The Debye temperature and elastic constant C13 of crystals of space group R3m

Each row of the table is one of 10 crystals of space group R3m. The Debye temperature and elastic constant C13 are given for each. The calculations used PBE and were run in the unnamed plane-wave code.

| crystal | elastic Debye temperature (K) | C13 (GPa) |
|---|---|---|
| BaSrCa2N2Cl2 | 319.09 | 25.47 |
| YSc2GaN4 | 586.85 | 86.98 |
| ZnCdO2 | 284.18 | 79.20 |
| Al2In3P5 | 354.00 | 36.01 |
| YSc3InN5 | 661.68 | 86.30 |
| GaInP2 | 342.92 | 34.02 |
| MgHgTeSe | 164.43 | 23.45 |
| AlInO3 | 580.32 | 120.74 |
| YSc2InN4 | 614.61 | 85.96 |
| YSc2AlN4 | 741.53 | 86.78 |

A rough rule holds in this set. A higher Debye temperature tends to come with a higher elastic constant C13. Treat it as a tendency only. Here is a case that breaks the rule. YSc3InN5 has a Debye temperature of 661.68 K, AlInO3 one of 580.32 K. So the Debye temperature is higher for YSc3InN5. Its elastic constant C13 is 86.30 GPa, though, and that is lower than 120.74 GPa for AlInO3. Now group the crystals. Take the 4 that contain yttrium. Their Debye temperature averages 651.17 K. For the rest, the average is 340.82 K. Which crystal has the highest Debye temperature? It is YSc2AlN4, at 741.53 K. The lowest belongs to MgHgTeSe, at 164.43 K. The values YSc2AlN4 741.53 K, YSc2GaN4 586.85 K, YSc2InN4 614.61 K come from one group of the periodic table. Only one element changes. Here the Debye temperature shows no steady trend.